Computed basal-plane Drude plasma energy, volume per atom and c-axis product of resistivity and mean free path for crystals that contain nickel

The table below holds the basal-plane Drude plasma energy, volume per atom and c-axis product of resistivity and mean free path of 8 crystals that contain nickel, obtained from r2SCAN calculations performed in the unnamed code.

| crystal | structure | basal-plane Drude plasma energy (eV) | volume per atom (Å³) | c-axis product of resistivity and mean free path (×10⁻¹⁶ Ω m²) |
|---|---|---|---|---|
| InNi3Sn2 | P6/mmm | 3.08 | 17.003 | 9.914 |
| Ni3Sn | I4/mmm | 4.39 | 12.563 | 6.085 |
| TaNi2 | I4/mmm | 4.45 | 12.901 | 16.390 |
| NiPdSi4 | P4/mmm | 5.24 | 14.458 | 11.484 |
| ZnNi | P4/mmm | 5.50 | 11.558 | 6.330 |
| Al2NiRh | P4/mmm | 5.57 | 12.517 | 10.382 |
| Al3NiCu2 | P4/mmm | 6.46 | 12.477 | 12.948 |
| NiCu2Pt | P4/mmm | 6.49 | 12.237 | 10.091 |

Among these crystals, the volume per atom of InNi3Sn2 is largest, at 17.003 Å³. That of ZnNi is smallest, at 11.558 Å³. A larger volume per atom mostly goes with a lower basal-plane Drude plasma energy. Compared with Ni3Sn, NiPdSi4 has a larger volume per atom, 14.458 Å³ against 12.563 Å³, and nevertheless a higher basal-plane Drude plasma energy, 5.24 eV against 4.39 eV. Ni3Sn (volume per atom 12.563 Å³, basal-plane Drude plasma energy 4.39 eV) and Al3NiCu2 (volume per atom 12.477 Å³, basal-plane Drude plasma energy 6.46 eV) match in volume per atom but not in basal-plane Drude plasma energy.